### Calculated outward shift of the neighbours, gap between filled and empty levels and defect formation energy of point defects in crystals that contain oxygen

Here are 8 point defects in crystals that contain oxygen, each with its outward shift of the neighbours, gap between filled and empty levels and defect formation energy as calculated using LDA in the unnamed code.

```
crystal,crystal structure,defect,mean outward shift of neighbours (Å),gap between filled and empty levels (eV),defect formation energy (eV)
Ba3GeO5,I4/mcm,"O vacancy (next to 1 Ge), cell of 35 atoms",-0.3,3.152,4.2
NaInW2O8,P2,"O vacancy (site 3 of 4), cell of 23 atoms",-0.2,1.543,4.4
SiGe2SnO8,C2/m,"O vacancy (next to 2 Ge and 1 Sn), cell of 35 atoms",-0.1,2.515,4.5
CrAuO2,C2/m,"Cr-on-Au antisite, cell of 32 atoms",-0.1,0.000,-0.4
AlInO3,R3c,"O vacancy, cell of 39 atoms",0.0,1.721,5.3
K2TaNbO6,P4/mmm,"O vacancy (next to 1 Nb and 1 Ta), cell of 29 atoms",0.1,0.000,6.0
ZrHfO4,P-4m2,"Hf vacancy, +2.4% biaxial strain in the (001) plane, cell of 47 atoms",0.1,0.023,16.9
AlGaO3,R3c,"Al vacancy, cell of 39 atoms",0.2,0.000,13.1
```

For outward shift of the neighbours, the Al vacancy in AlGaO3 sits at the upper end of the table with 0.2 Å and the O vacancy in Ba3GeO5 at the lower end with -0.3 Å. On the whole, crystals with a larger outward shift of the neighbours also have a higher defect formation energy, though the rule is not strict. The trend is not without exceptions. The outward shift of the neighbours of the Cr-on-Au antisite in CrAuO2 is larger than that of the O vacancy in NaInW2O8, -0.1 Å compared with -0.2 Å, but the defect formation energy of the Cr-on-Au antisite in CrAuO2 is lower: -0.4 eV against 4.4 eV.

All defects considered are neutral. Their energies are given for atoms swapped with the pure elements.